The table below collects the volume per atom, electron mean free path at 300 K and density of states near the Fermi level for 9 crystals that contain zirconium, computed with r2SCAN in the unnamed code. Keep in mind that the mean atomic mass is not an output of the calculations, because the formula fixes it.

```
crystal            volume per atom (Å³)  mean atomic mass (u)  electron mean free path at 300 K (nm)  DOS within 0.2 eV of the Fermi level (states/eV per atom)
ZrTi2C (Cmmm)                      15.9                 49.74                                    4.2                                                        0.8
Zr2Si (P-62m)                      19.8                 70.18                                    6.5                                                        0.6
Zr3O (P6_322)                      18.0                 72.42                                    2.2                                                        0.6
ZrTi2O (Cmmm)                      14.8                 50.74                                    5.9                                                        0.6
ZrNi2Si2 (I4/mmm)                  13.6                 52.96                                    8.5                                                        0.5
ZrTi2N (Cmmm)                      15.1                 50.24                                    9.9                                                        0.4
Zr3CN2 (P-3m1)                     12.4                 52.28                                    6.0                                                        0.3
Zr4C3N (Pm-3m)                     12.8                 51.87                                   10.6                                                        0.2
Sc2ZrN3 (P-3m1)                    11.6                 37.19                                    9.5                                                        0.2
```

The 4 crystals that contain nitrogen have a mean density of states near the Fermi level of 0.3 states/eV per atom, and the rest a mean of 0.6 states/eV per atom. Most of the time, the crystal with the higher density of states near the Fermi level is also the one with the larger volume per atom. One exception is ZrTi2C against Zr2Si: ZrTi2C has the higher density of states near the Fermi level (0.8 states/eV per atom against 0.6 states/eV per atom), yet its volume per atom is smaller, 15.9 Å³ against 19.8 Å³.